Each row is one of 9 crystals with the Heusler structure that contain mercury. The columns hold the density, net spin moment per atom, Fermi velocity and lattice parameter a. We calculated them in VASP with PBE.

```
crystal  density (g/cm³)  net moment per atom (μB)  mean Fermi velocity (×10⁵ m/s)   a (Å)
CdFe2Hg           10.545                     0.000                            1.56  6.4434
Eu2AlHg            7.773                     3.470                            2.05  7.6866
LiSmHg2            9.292                     1.534                            1.65  7.3632
CdCo2Hg           11.454                     0.000                            1.61  6.2985
Eu2CdHg            8.598                     3.526                            2.41  7.8111
Eu2HgBi            9.489                     3.702                            3.12  7.9341
Eu2InHg            8.527                     3.479                            2.17  7.8429
LiGdHg2           10.100                     1.825                            5.24  7.1908
LiNdHg2            9.214                     0.986                            1.89  7.3568
```

The mean net spin moment per atom is 3.544 μB for the 4 crystals that contain europium. It is 0.869 μB for all the others. In most cases a larger net spin moment per atom goes with a larger lattice parameter a. Eu2CdHg and Eu2InHg break the pattern. Eu2CdHg has the larger net spin moment per atom, at 3.526 μB against 3.479 μB. Its lattice parameter a, 7.8111 Å, is smaller than the 7.8429 Å of Eu2InHg.